Below are elastic constant C44 and density of 18 crystals of space group R3m, calculated with MACE-MPA-0 using MACE.

```
crystal,C44 (GPa),density (g/cm³)
NaScPBr,14,3.073
SrCaTeS,31,3.957
MgCd4S5,13,4.106
MgZnO2,39,4.108
Al4GaSb2As3,24,4.151
Zn7Se3S4,25,4.499
AlGa4P2N3,49,4.633
Ga5As4P,32,4.893
SiGe7Sn2,24,5.086
MgScGa3CdO8,50,5.238
CoPdRu2Si8,29,5.501
Co2Ni2IrSi10,53,5.750
YTlSeS,19,5.922
AlIn3SbN3,35,6.128
CdSnO3,20,6.660
SiPb3,4,7.536
CoNiSi2Bi2,30,8.809
LiAu2Sn2Pb,13,9.350
```

In this set, the density shows no clear trend with the elastic constant C44. Co2Ni2IrSi10 has the highest elastic constant C44 (53 GPa), SiPb3 the lowest (4 GPa). Averaged over the 4 crystals that contain gallium, the elastic constant C44 is 39 GPa, against 25 GPa for the rest.